# Calculated band gap, ionisation energy and electron affinity for films that contain aluminium

What follows is a table of 10 films that contain aluminium, each given with its band gap, ionisation energy and electron affinity. None of these figures was measured: they come from calculations with PW91, carried out in SIESTA. The geometries were not optimised in these calculations but taken from an earlier relaxation with PBEsol.

```
crystal	crystal structure	film	band gap (eV)	ionisation energy (eV)	electron affinity (eV)
LiAlO2(001)	P4_12_12	4.7 Å	3.574	6.2	2.59
Al5Ga2N7(110)	–	11 Å, Ga at the surface	2.492	5.9	3.43
Al2GaAs3(100)	Imm2	4.0 Å	1.858	5.4	3.54
AlIn2P3(100)	I-4m2	4.1 Å	1.845	5.4	3.51
Al2GaIn2As5(010)	Cm	4.1 Å	1.772	5.3	3.53
AlInP2(11-20)	R3m	8.0 Å	1.456	5.5	4.02
AlBN2(11-20)	R3m	4.3 Å	0.978	4.8	3.81
AlInSe3(11-20)	R3c	10.0 Å	0.877	5.7	4.86
Al3Ga2Sb5(100)	C2	19.4 Å	0.567	4.5	3.92
AlGa2P2N(100)	Imm2	7.2 Å	0.477	5.0	4.48
```

Among these crystals, LiAlO2(001) has the highest ionisation energy, at 6.2 eV, and Al3Ga2Sb5(100) the lowest, at 4.5 eV. There is a general tendency for the band gap to be larger where the ionisation energy is higher. One departure from the rule concerns AlInSe3(11-20) and Al2GaIn2As5(010). Although AlInSe3(11-20) has the higher ionisation energy (5.7 eV, compared with 5.3 eV), its band gap of 0.877 eV is smaller than the 1.772 eV of Al2GaIn2As5(010).